Calculated with PET-OMAD-S in UPET, the maximum zone-centre phonon frequency without LO shift, minimum optical phonon frequency and elastic constant C13 of 8 crystals of space group P-6m2 are collected in the table below.

| crystal | max. phonon at Γ, no LO shift (cm⁻¹) | min. optical phonon at Γ (cm⁻¹) | C13 (GPa) |
|---|---|---|---|
| CuRh3 | 252.71 | 99 | 160.19 |
| CuRu3 | 281.90 | 111 | 154.02 |
| Sc2CuSiN4 | 641.72 | 118 | 145.27 |
| ZrHf3N4 | 633.47 | 90 | 121.88 |
| KIn6Ag4 | 149.78 | 43 | 37.33 |
| Ba2Ag2CS | 237.61 | 59 | 33.40 |
| Mg6GaSb | 267.36 | 87 | 27.31 |
| KSr2AsI2 | 190.69 | 45 | 10.52 |

At 160.19 GPa, the elastic constant C13 of CuRh3 is the highest in the set, and at 10.52 GPa, that of KSr2AsI2 is the lowest. Crystals with a higher elastic constant C13 mostly have a higher minimum optical phonon frequency as well.

Compare CuRh3 with Sc2CuSiN4: the elastic constant C13 is 160.19 GPa against 145.27 GPa, while the minimum optical phonon frequency is 99 cm⁻¹ against 118 cm⁻¹, so CuRh3 has the lower minimum optical phonon frequency despite the higher elastic constant C13. Of the crystals listed, 3 contain copper. Their mean elastic constant C13 is 153.16 GPa, while that of the others is 46.09 GPa.